**Crystals that contain oxygen: band gaps**

For 10 crystals that contain oxygen, I give the band gaps below. These are calculated values, obtained with AM05 as implemented in Elk. Structures had been relaxed with PBE prior to these runs. Mean atomic masses come from the chemical formulas and are not part of the computed results.

```
crystal	band gap (eV)	mean atomic mass (u)
HfPbO3 (cubic perovskite)	2.4	86.74
ZrPbSeO2 (P4mm)	2.2	81.88
TlCuO2 (R-3m)	0.0	74.98
SnPbO3 (cubic perovskite)	1.0	74.78
NbPbO3 (cubic perovskite)	0.0	69.62
La2O3 (P6/mmm)	1.6	65.16
PbTiO3 (cubic perovskite)	1.6	60.61
ZrHfNb2O8 (Pmm2)	0.0	48.63
Y2O3 (P-3m1)	4.1	45.16
HfSiO4 (F-43m)	5.1	45.10
```

Across this table, knowing the mean atomic mass says little about the band gap.